Calculated effective electron mass, effective hole mass, volume per atom and band gap for 6 crystals that contain lithium. Method: PBE. Code: Quantum ESPRESSO 7.5. These calculations do not show whether all of these crystals can be made. Some exist only on paper.

```
crystal	structure	electron mass (mₑ)	hole mass (mₑ)	volume per atom (Å³)	band gap (eV)
LiAuS2	C2/c	0.55	2.1	20.33	0.35
LiInO2	P-6m2	0.16	1.6	12.72	0.48
Li2Pt4BiAsO8	P4mm	0.42	0.6	13.17	0.53
Li4S3O	P3m1	0.55	1.2	14.63	0.54
Li16Sb2N8O	R-3	0.43	0.8	9.90	2.44
Li5PS4Cl2	Amm2	1.24	1.5	18.91	2.67
```

For volume per atom, LiAuS2 is at the top with 20.33 Å³ and Li16Sb2N8O at the bottom with 9.90 Å³. Volume per atom and effective electron mass tend to rise together here. There are exceptions. Compare LiAuS2 and Li5PS4Cl2. LiAuS2 has the larger volume per atom, 20.33 Å³ against 18.91 Å³. But its effective electron mass is smaller, 0.55 mₑ against 1.24 mₑ. The 3 crystals that contain sulfur average 17.96 Å³ in volume per atom. The others average 11.93 Å³.